Below are 10 crystals of space group Pmm2. For each one the mean nearest-neighbour distance and density were calculated with MACE-MPA-0+D3(BJ), using MACE.

```
crystal,mean nearest-neighbour distance (Å),density (g/cm³)
ZrTiSn2O6,2.0177,5.5
TaNbO5,1.9001,5.9
TiZnCl2O2,2.1016,3.5
W2SeS3,2.4306,8.1
Sr2ZrGeO6,2.0713,5.5
Hg8Te6SeS,2.7248,7.7
ZrHfBr2N2,2.3389,6.1
TiCdCl2O2,2.1669,3.9
Hf3SnO8,2.0536,9.7
TiHgCl2O2,2.1820,5.2
```

The density and the mean nearest-neighbour distance show no clear relation in this table.